**Computed ionisation energy and band gap for films that contain oxygen**

We calculated the ionisation energy and band gap of 9 films that contain oxygen with r2SCAN, using VASP, and the results are given below. The geometries used here came from an earlier relaxation with PBE.

| crystal | crystal structure | film | ionisation energy (eV) | band gap (eV) |
|---|---|---|---|---|
| SiCO4(110) | C222_1 | 13.5 Å | 9.1 | 3.66 |
| ZrO2(100) | P4_2/mnm | 9.8 Å | 7.9 | 4.40 |
| MgHf2O5(010) | Cmcm | 10.4 Å | 7.5 | 4.11 |
| ScAlO3(100) | C2/m | 12.5 Å | 6.8 | 4.74 |
| TaNbO5(100) | Pmn2_1 | 9.6 Å | 6.5 | 2.48 |
| Ta2O5(010) | Cmmm | 19.7 Å | 5.9 | 1.33 |
| MgO(110) | rock salt | 6.0 Å | 4.9 | 2.51 |
| Bi2TeO2(101) | I4/mmm | 7.7 Å | 4.4 | 1.17 |
| Cs2O(11-20) | – | 8 Å, Cs at the surface | 1.9 | 0.84 |

Crystals with a higher ionisation energy mostly had a larger band gap as well. A counterexample was SiCO4(110) compared with ScAlO3(100). Its ionisation energy of 9.1 eV exceeded the 6.8 eV of ScAlO3(100), but its band gap of 3.66 eV was smaller than the 4.74 eV of ScAlO3(100).